The table below lists the Young's modulus, volume per atom, minimum optical phonon frequency and density of 11 crystals that contain carbon, which I calculated with SevenNet-0 in SevenNet.

```
crystal    structure  Young's modulus (GPa)  volume per atom (Å³)  min. optical phonon at Γ (cm⁻¹)  density (g/cm³)
TaNb2C3        P-3m1                  346.5                 11.38                               83             9.79
CsLuC2O6        C2/c                   36.5                 16.04                               18             4.43
Si4GeC5          R3m                  291.7                 10.83                              116             3.76
Zr4AlInC2      P-6m2                  116.2                 18.11                               47             6.08
Ta4CN           P31m                  208.7                 13.84                               62            14.99
Hf2Nb2C3      I4/mmm                  254.2                 13.50                              105            10.17
Nb3W3C2N4         Cm                  144.8                 10.83                               49            11.63
SiCO4             P2                  161.1                  9.92                               90             2.90
Ti6CN5          Cmmm                  390.8                  9.68                              163             5.28
TaNbC2          C2/m                  349.0                 11.35                               70            10.90
ZrAlW2C4        C2/m                  102.2                 11.06                             -114            10.02
```

Where the Young's modulus is higher, the minimum optical phonon frequency is mostly higher as well. I would point to TaNbC2 and Hf2Nb2C3 as a case that goes against this. Although TaNbC2 has the higher Young's modulus (349.0 GPa, compared with 254.2 GPa), its minimum optical phonon frequency (70 cm⁻¹) is lower than that of Hf2Nb2C3 (105 cm⁻¹). Of the crystals in the table, 3 contain tantalum. Their mean Young's modulus is 301.4 GPa, against 187.2 GPa for the remaining ones. I follow the usual convention here and print imaginary phonon frequencies with a minus sign. Whenever one appears, the structure in this form is not stable.